# Elastic constant C13, elastic constant C33 and minimum direct gap across crystals of space group P3m1

What follows is a table of 10 crystals of space group P3m1. The elastic constant C13, elastic constant C33 and minimum direct gap in it were calculated at the PBE level with GPAW.

```
crystal    C13 (GPa)  C33 (GPa)  minimum direct gap (eV)
LaYO3           78.7        140                    4.427
MgZn2SeS2       35.2        114                    1.697
Ga2BP3          46.5        225                    0.737
ScGaInN3        91.8        380                    1.583
La2LuYO6        79.2        141                    4.229
Na3Li3Bi2        3.7         48                    0.151
MgCd3Se4        31.2         74                    0.879
LiCuCl2         25.7         55                    1.431
MgCd3S4         38.2         87                    1.445
Zn3TeSeS        31.2        106                    0.340
```

Looking down the columns, crystals with a higher elastic constant C13 usually also show a larger minimum direct gap. Compare Ga2BP3 with MgZn2SeS2. Although Ga2BP3 has the higher elastic constant C13, 46.5 GPa against 35.2 GPa, its minimum direct gap of 0.737 eV is smaller than that of MgZn2SeS2, 1.697 eV. In this set, LaYO3 has the largest minimum direct gap, 4.427 eV, and Na3Li3Bi2 the smallest, 0.151 eV.